Titanium-doped crystals that contain cobalt: density of states near the Fermi level and distance to the site's neighbours

The density of states near the Fermi level and distance to the site's neighbours of 6 titanium-doped crystals that contain cobalt are given in the table below. None of these values is measured: each was calculated with PBEsol in VASP.

| crystal | crystal structure | defect | DOS within 0.4 eV of the Fermi level (states/eV per atom) | mean distance to neighbours (Å) |
|---|---|---|---|---|
| Lu2Al8Co | P4/mmm | Ti-doped, cell of 33 atoms | 0.33 | 2.86 |
| TaNbCo4 | F-43m | Ti-doped, cell of 24 atoms | 1.45 | 2.77 |
| NbCo2 | cubic Laves | Ti-doped, cell of 24 atoms | 1.49 | 2.77 |
| TaCo3Ni3Mo | Amm2 | Ti-doped, cell of 32 atoms | 0.79 | 2.53 |
| TaCo6Mo | P4/mmm | Ti-doped, cell of 32 atoms | 0.96 | 2.51 |
| TaNbCo6 | P4/mmm | Ti-doped, cell of 32 atoms | 1.10 | 2.51 |

Knowing the distance to the site's neighbours of a crystal in this table does not say much about its density of states near the Fermi level.